### Bismuth-doped crystals that contain tellurium: maximum atomic spin moment and maximum gap near the Fermi level

Here we compare maximum atomic spin moment and maximum gap near the Fermi level for 8 bismuth-doped crystals that contain tellurium. The values come from calculations with r2SCAN, run in VASP.

```
crystal      crystal structure                             defect  max. spin moment of an atom (μB)  max. gap near the Fermi level (eV)
AlGaTeS2                  Imm2         Bi-doped, cell of 30 atoms                              0.41                               1.055
MgCd2Te2Se                P3m1         Bi-doped, cell of 24 atoms                              0.31                               0.260
Cu2HgSiTe4               I-42m         Bi-doped, cell of 40 atoms                              0.22                               0.358
Mg2Cd2Te3Se                 C2         Bi-doped, cell of 32 atoms                              0.35                               0.682
WTeSe                        –  Bi-doped, sheet, cell of 36 atoms                              0.33                               0.273
MgZnCd3Te5                 R3m         Bi-doped, cell of 30 atoms                              0.43                               0.655
MgZnCd2Te4                Amm2         Bi-doped, cell of 32 atoms                              0.26                               0.931
BaTe                 rock salt         Bi-doped, cell of 32 atoms                              0.31                               1.382
```

At the top of the range is Bi-doped BaTe, with the largest maximum gap near the Fermi level: 1.382 eV. At the bottom is Bi-doped MgCd2Te2Se, with 0.260 eV. Compare maximum gap near the Fermi level with maximum atomic spin moment. No clear pattern emerges in this table.